Listed below are 13 point defects in crystals that contain oxygen together with their gap between filled and empty levels and change in volume per atom. Each value is the result of an r2SCAN calculation performed in the unnamed plane-wave code.

```
crystal,crystal structure,defect,gap between filled and empty levels (eV),change in volume (%)
LiLa2FeO6,R-3,16.7% S,0.947,19.538
AlGa3O6,R3,"Hg-doped, cell of 40 atoms",0.000,2.685
ZrTi3O8,C222,"S-doped, cell of 36 atoms",2.331,2.681
In2Si2O7,Fd-3m,"Ga-doped, cell of 44 atoms",0.000,2.063
Ni2SiO4,spinel,"F-doped, cell of 28 atoms",0.903,2.056
ZnO,rock salt,"Ag-doped, cell of 32 atoms",0.000,1.927
Cu2O,Pn-3m,"Zn-doped, cell of 48 atoms",0.000,0.810
Ga2O3,R-3c,4.17% N,1.439,0.581
Li2NbBiO6,R-3,14.3% Sn,0.000,-0.307
MnIn2O4,spinel,"N-doped, cell of 28 atoms",0.340,-0.755
Ba2ZrTiO6,P4mm,"Sr-doped, cell of 30 atoms",2.883,-0.837
Mg2HfGeO6,R3,"Ga-doped, cell of 40 atoms",0.000,-1.283
WO3,P4/ncc,"Te-doped, cell of 32 atoms",1.373,-1.438
```

The change in volume per atom ranges from -1.438 % for Te-doped WO3 to 19.538 % for LiLa2FeO6 with 16.7% S. In this table, the change in volume per atom shows no clear dependence on the gap between filled and empty levels.